The distance to the site's neighbours and substitution energy of 17 point defects in crystals that contain arsenic were calculated with PET-OMat-S+D3(BJ) in UPET, and the results are collected in the following table.

```
crystal      crystal structure                                                                defect  mean distance to neighbours (Å)  substitution energy (eV)
Al3InAs4                 P-43m                                            Ge-doped, cell of 32 atoms                             2.49                      1.27
AlCdAsSe                   R3m                                            Hg-doped, cell of 28 atoms                             2.66                      1.56
RuAs2                     Pnnm                                            Ir-doped, cell of 24 atoms                             2.49                     -0.19
Al3Sb2As                  P3m1                                            Se-doped, cell of 36 atoms                             2.56                     -0.75
Al2AsP                     R3m  Ge-doped, +0.5% biaxial strain in the (0001) plane, cell of 28 atoms                             2.43                      1.17
AlGa5As3P3                  Cm                                            Ge-doped, cell of 36 atoms                             2.39                      1.11
Al3BSb2As2                Pmm2                                            Ge-doped, cell of 32 atoms                             2.64                     -1.25
KMgAs                   P4/nmm                                            Al-doped, cell of 24 atoms                             2.59                      1.05
Ga3InAs4                  Amm2                                            Zn-doped, cell of 32 atoms                             2.42                      0.03
Al6SbAsP4                   Cm                                            Se-doped, cell of 36 atoms                             2.53                     -0.01
AlGa5As6                  P3m1                                            In-doped, cell of 36 atoms                             2.60                      0.37
AlGa2As3                  Imm2     Bi-doped, −1% biaxial strain in the (001) plane, cell of 30 atoms                             2.65                      1.35
SbAs3Te6                P2_1/m                                            Si-doped, cell of 40 atoms                             2.75                     -0.04
Y4As2S3                  P-6m2                                            Cd-doped, cell of 27 atoms                             2.69                      4.05
Sb2AsS2                   C2/m                                            Al-doped, cell of 30 atoms                             2.49                      0.52
Al2In2Sb3As                 Pm                                            Te-doped, cell of 32 atoms                             2.84                      0.15
As2Te3                       –                                      S-doped, sheet, cell of 30 atoms                             2.79                      0.97
```

Neither a rising nor a falling trend of the substitution energy with the distance to the site's neighbours can be identified in these data. The substitution energy ranges from -1.25 eV for Ge-doped Al3BSb2As2 to 4.05 eV for Cd-doped Y4As2S3. Only neutral defects are treated, and their energies assume that atoms are exchanged with the pure elements.